# Table of bulk modulus, mean nearest-neighbour distance, maximum zone-centre phonon frequency without LO shift and shear modulus for crystals that contain niobium

This table gathers calculated bulk modulus, mean nearest-neighbour distance, maximum zone-centre phonon frequency without LO shift and shear modulus for 8 crystals that contain niobium. The calculations were done in VASP 6.6.1 with PBEsol.

```json
[
  {"crystal": "Sr2NbAlO6", "structure": "Fm-3m", "bulk modulus (GPa)": 181, "mean nearest-neighbour distance (Å)": 2.0827, "max. phonon at Γ, no LO shift (cm⁻¹)": 838.08, "shear modulus (GPa)": 112.96},
  {"crystal": "ZrNb2", "structure": "cubic Laves", "bulk modulus (GPa)": 150, "mean nearest-neighbour distance (Å)": 2.9031, "max. phonon at Γ, no LO shift (cm⁻¹)": 287.28, "shear modulus (GPa)": 29.99},
  {"crystal": "NbP2", "structure": "C2/m", "bulk modulus (GPa)": 167, "mean nearest-neighbour distance (Å)": 2.4475, "max. phonon at Γ, no LO shift (cm⁻¹)": 435.94, "shear modulus (GPa)": 110.43},
  {"crystal": "NbTe4", "structure": "P4/mcc", "bulk modulus (GPa)": 39, "mean nearest-neighbour distance (Å)": 2.8673, "max. phonon at Γ, no LO shift (cm⁻¹)": 224.81, "shear modulus (GPa)": 21.19},
  {"crystal": "ScNbPb2O6", "structure": "Amm2", "bulk modulus (GPa)": 109, "mean nearest-neighbour distance (Å)": 2.0309, "max. phonon at Γ, no LO shift (cm⁻¹)": 732.75, "shear modulus (GPa)": 49.16},
  {"crystal": "NbZn3", "structure": "Cu3Au type", "bulk modulus (GPa)": 140, "mean nearest-neighbour distance (Å)": 2.7421, "max. phonon at Γ, no LO shift (cm⁻¹)": 248.67, "shear modulus (GPa)": 81.30},
  {"crystal": "Nb4Al2CN", "structure": "P-3m1", "bulk modulus (GPa)": 180, "mean nearest-neighbour distance (Å)": 2.3316, "max. phonon at Γ, no LO shift (cm⁻¹)": 661.29, "shear modulus (GPa)": 99.45},
  {"crystal": "Nb3Al", "structure": "Fm-3m", "bulk modulus (GPa)": 171, "mean nearest-neighbour distance (Å)": 2.8097, "max. phonon at Γ, no LO shift (cm⁻¹)": 307.31, "shear modulus (GPa)": 7.23}
]
```

On the whole, the maximum zone-centre phonon frequency without LO shift goes down as the mean nearest-neighbour distance goes up: where the mean nearest-neighbour distance is larger, the maximum zone-centre phonon frequency without LO shift tends to be lower. Sr2NbAlO6 and ScNbPb2O6 go against this. Although Sr2NbAlO6 has the larger mean nearest-neighbour distance of the two, 2.0827 Å against 2.0309 Å, its maximum zone-centre phonon frequency without LO shift is higher, 838.08 cm⁻¹ against 732.75 cm⁻¹. Sr2NbAlO6 has the highest maximum zone-centre phonon frequency without LO shift here, 838.08 cm⁻¹, while NbTe4 has the lowest maximum zone-centre phonon frequency without LO shift, 224.81 cm⁻¹.